For 13 crystals that contain niobium, the table gives the formation energy and mean nearest-neighbour distance. The calculations used AM05 as implemented in SIESTA.

```
crystal              formation energy (eV/atom)  mean nearest-neighbour distance (Å)
LaYNb2O8 (I-4)                           −3.281                               1.9660
LaNbO4 (P2/c)                            −3.276                               2.0017
SrLi2Nb2O7 (I4/mmm)                      −2.732                               2.0359
LiNb2O5 (Cmcm)                           −2.584                               1.9194
Sr2NbSnO6 (P4/mmm)                       −2.533                               2.1894
LaNbPb2O6 (C2/m)                         −2.273                               2.1358
HfNb2N3 (P4/mmm)                         −1.539                               2.1924
TaNbN2 (Pc)                              −1.440                               2.2019
NbN (wurtzite)                           −0.994                               1.9757
TiNbSi2Ge2 (F222)                        −0.564                               2.5854
Hf2NbWGe8 (Pmmm)                         −0.277                               2.7639
NbV2WGe8 (Pmmm)                          −0.204                               2.6646
TiNb2NiCu6 (P4mm)                         0.023                               2.4960
```

At 0.023 eV/atom, the formation energy of TiNb2NiCu6 is the highest in the set. The formation energy of LaYNb2O8 is the lowest, at −3.281 eV/atom. The formation energy tends to be higher in crystals whose mean nearest-neighbour distance is larger.

Compare Sr2NbSnO6 and NbN. The mean nearest-neighbour distance is 2.1894 Å for Sr2NbSnO6 and 1.9757 Å for NbN. The formation energy of Sr2NbSnO6, −2.533 eV/atom, is nevertheless lower than that of NbN, −0.994 eV/atom. LaNbO4 and LiNb2O5 are also an exception. LaNbO4 has the larger mean nearest-neighbour distance (2.0017 Å against 1.9194 Å), yet its formation energy is lower (−3.276 eV/atom against −2.584 eV/atom).